**Computed mean nearest-neighbour distance and minimum direct gap for crystals that contain carbon**

The table below lists 18 crystals that contain carbon with their mean nearest-neighbour distance and minimum direct gap, all calculated with r2SCAN in GPAW 26.7.0.

<table>
<tr><th>crystal</th><th>structure</th><th>mean nearest-neighbour distance (Å)</th><th>minimum direct gap (eV)</th></tr>
<tr><td>Y3CF5</td><td>P-62m</td><td>2.268</td><td>1.653</td></tr>
<tr><td>Ba2Na2CS</td><td>P-6m2</td><td>2.825</td><td>0.592</td></tr>
<tr><td>Rb2CO3</td><td>P6_3/mcm</td><td>1.835</td><td>4.503</td></tr>
<tr><td>Al2TeC</td><td>R3m</td><td>2.144</td><td>0.940</td></tr>
<tr><td>MnCO3</td><td>R-3c</td><td>1.470</td><td>3.334</td></tr>
<tr><td>Li2CN2</td><td>I4/mmm</td><td>1.564</td><td>4.047</td></tr>
<tr><td>BaC2</td><td>I4/mmm</td><td>1.839</td><td>2.614</td></tr>
<tr><td>CdGeCS</td><td>Pmm2</td><td>2.122</td><td>0.163</td></tr>
<tr><td>ZrSi5C6</td><td>P3m1</td><td>1.916</td><td>1.258</td></tr>
<tr><td>Si4GeSn2C5</td><td>Cm</td><td>1.994</td><td>0.271</td></tr>
<tr><td>NaCdCO3F</td><td>P-6m2</td><td>1.720</td><td>2.976</td></tr>
<tr><td>K2SrC2O6</td><td>R-3m</td><td>1.685</td><td>4.504</td></tr>
<tr><td>Si2GeC</td><td>I-42d</td><td>2.054</td><td>0.757</td></tr>
<tr><td>ZnCdC2O6</td><td>R-3</td><td>1.470</td><td>4.743</td></tr>
<tr><td>SrC2</td><td>I4/mmm</td><td>1.763</td><td>2.801</td></tr>
<tr><td>Si7C</td><td>I-42m</td><td>2.101</td><td>0.596</td></tr>
<tr><td>MgC2</td><td>I4/mmm</td><td>1.565</td><td>3.844</td></tr>
<tr><td>BaCO3</td><td>R3m</td><td>1.582</td><td>5.346</td></tr>
</table>

The mean nearest-neighbour distance and the minimum direct gap tend to move in opposite directions in this table. Y3CF5 has a larger mean nearest-neighbour distance than Si4GeSn2C5 (2.268 Å vs. 1.994 Å), yet the minimum direct gap of Y3CF5 is larger: 1.653 eV vs. 0.271 eV. The comparison of K2SrC2O6 with MnCO3 likewise goes against the trend. The mean nearest-neighbour distance of K2SrC2O6 is larger (1.685 Å vs. 1.470 Å), yet the minimum direct gap of K2SrC2O6 is larger (4.504 eV vs. 3.334 eV).